### Crystals of space group P4/mmm: transverse speed of sound, longitudinal speed of sound and mean nearest-neighbour distance

Listed are 7 crystals of space group P4/mmm together with their transverse speed of sound, longitudinal speed of sound and mean nearest-neighbour distance. The numbers come from calculations with PET-OMat-S, run in UPET.

\begin{tabular}{lrrr}
\hline
crystal & transverse speed of sound (km/s) & longitudinal speed of sound (km/s) & mean nearest-neighbour distance (Å) \\
\hline
TaNbP8 & 3.451 & 6.08 & 2.32 \\
Al2CoNi & 3.335 & 6.47 & 2.49 \\
TiMn2Co4Sb & 3.182 & 5.66 & 2.55 \\
CoNi2RuSi8 & 3.086 & 6.62 & 2.34 \\
TiNbRu2 & 2.949 & 5.91 & 2.68 \\
HfTiPd6 & 2.670 & 4.98 & 2.78 \\
Mn5Ni2Pt3 & 2.289 & 4.43 & 2.62 \\
\hline
\end{tabular}

Looking down the table, you will see that a lower transverse speed of sound mostly comes with a larger mean nearest-neighbour distance, although not in every case. A case that breaks the pattern is Al2CoNi. Its mean nearest-neighbour distance of 2.49 Å is larger than the 2.34 Å of CoNi2RuSi8, and yet its transverse speed of sound, at 3.335 km/s, is higher than the 3.086 km/s of CoNi2RuSi8. The largest mean nearest-neighbour distance in the table belongs to HfTiPd6, at 2.78 Å. At the other end, TaNbP8 has the smallest mean nearest-neighbour distance, at 2.32 Å.